Below are 7 point defects in crystals that contain lanthanum with their distance to the site's neighbours, gap between filled and empty levels and substitution energy. We computed them with PBE, using the unnamed plane-wave code.

| crystal | crystal structure | defect | mean distance to neighbours (Å) | gap between filled and empty levels (eV) | substitution energy (eV) |
|---|---|---|---|---|---|
| La4BiSb3 | Pm-3m | S-doped, cell of 32 atoms | 3.17 | 0.00 | -2.06 |
| LaY4N5 | R-3m | Se-doped, cell of 30 atoms | 2.72 | 0.00 | 0.42 |
| La2Ti2O7 | Cmc2_1 | Ce-doped, cell of 44 atoms | 2.46 | 0.03 | 0.34 |
| LaGd3O6 | Pm | As-doped, cell of 30 atoms | 3.04 | 0.24 | 5.87 |
| Cs3La3Si2I4 | Cc | Hf-doped, cell of 24 atoms | 2.60 | 0.24 | 2.29 |
| LaYGeO5 | Pc | N-doped, cell of 32 atoms | 1.81 | 1.09 | 4.83 |
| LaBiI2O2 | – | As-doped, sheet, cell of 24 atoms | 2.35 | 2.22 | 0.75 |

The highest substitution energy is found for As-doped LaGd3O6 (5.87 eV), the lowest substitution energy for S-doped La4BiSb3 (-2.06 eV). A larger gap between filled and empty levels tends to go with a higher substitution energy. As-doped LaBiI2O2 is an exception. Its gap between filled and empty levels is larger than that of As-doped LaGd3O6 (2.22 eV against 0.24 eV), but its substitution energy is lower (0.75 eV against 5.87 eV).

Each defect is neutral. The energies assume atoms are exchanged with the pure elements.